## Crystals with the fluorite structure: density of states near the Fermi level and Fermi velocity

The table gives density of states near the Fermi level and Fermi velocity of 8 crystals with the fluorite structure. These are calculated values, obtained with r2SCAN in VASP 6.6.1. Before these calculations, the structures were relaxed with PBE. Note on the mass column: it is taken from the formula and was not calculated.

| crystal | DOS within 0.2 eV of the Fermi level (states/eV per atom) | mean Fermi velocity (×10⁵ m/s) | mean atomic mass (u) |
|---|---|---|---|
| NiSi2 | 0.279 | 6.93 | 38.29 |
| CoSi2 | 0.329 | 7.81 | 38.37 |
| TiH2 | 0.559 | 1.96 | 16.63 |
| PdO2 | 0.603 | 4.03 | 46.14 |
| TiSi2 | 0.685 | 5.30 | 34.68 |
| RuSi2 | 0.713 | 6.00 | 52.41 |
| CoMo2 | 0.962 | 4.26 | 83.61 |
| AlMo2 | 1.194 | 3.44 | 72.96 |

In most cases, a higher density of states near the Fermi level goes with a higher mean atomic mass. Compare TiH2 and NiSi2. Density of states near the Fermi level: 0.559 states/eV per atom and 0.279 states/eV per atom. Mean atomic mass: 16.63 u and 38.29 u. So TiH2 has the higher density of states near the Fermi level but the lower mean atomic mass. Compare also TiSi2 with CoSi2. The density of states near the Fermi level is higher for TiSi2 (0.685 states/eV per atom) than for CoSi2 (0.329 states/eV per atom). The mean atomic mass does not follow. It is lower for TiSi2 (34.68 u) than for CoSi2 (38.37 u). The 4 crystals that contain silicon have a mean density of states near the Fermi level of 0.502 states/eV per atom. The others average 0.830 states/eV per atom. AlMo2 has the highest density of states near the Fermi level in the table, at 1.194 states/eV per atom. NiSi2 has the lowest, at 0.279 states/eV per atom.